For 12 point defects in crystals that contain selenium I calculated the distance to the site's neighbours and substitution energy with LDA, using CP2K 2026.2, and collected the results in the table below.

```
crystal      crystal structure                            defect  mean distance to neighbours (Å)  substitution energy (eV)
Se                      P3_121        Bi-doped, cell of 27 atoms                             2.73                      0.02
In2SeS                     R3m         P-doped, cell of 32 atoms                             2.49                      1.86
Zr2SeS3                   P3m1         P-doped, cell of 24 atoms                             2.49                      2.08
AlCuSe2                   Amm2        In-doped, cell of 36 atoms                             2.74                      0.74
Ga2CuAsSe2               I-4m2        Ge-doped, cell of 54 atoms                             2.36                      0.76
GaIn3Te2Se2               P3m1        Al-doped, cell of 32 atoms                             2.51                     −0.33
TiSnSeS3                  P3m1        Zr-doped, cell of 24 atoms                             2.53                     −3.08
Cd2TeSe                   P3m1        As-doped, cell of 36 atoms                             2.55                      1.62
Bi4Se3                    R-3m        Ge-doped, cell of 28 atoms                             2.86                      0.39
CdHgSeS                   P3m1        Sb-doped, cell of 36 atoms                             2.70                      1.88
Cd3Se2S                  P-3m1         P-doped, cell of 24 atoms                             2.68                      1.94
Sb4Te3Se3                    –  S-doped, sheet, cell of 20 atoms                             2.66                     −0.18
```

Of all the entries, Zr-doped TiSnSeS3 has the lowest substitution energy (−3.08 eV), while P-doped Zr2SeS3 has the highest (2.08 eV). If you compare the distance to the site's neighbours column with the substitution energy column, there is no clear pattern between them in this set. Note on conventions: neutral defects only, and energies relative to the pure elements as the source or sink of atoms.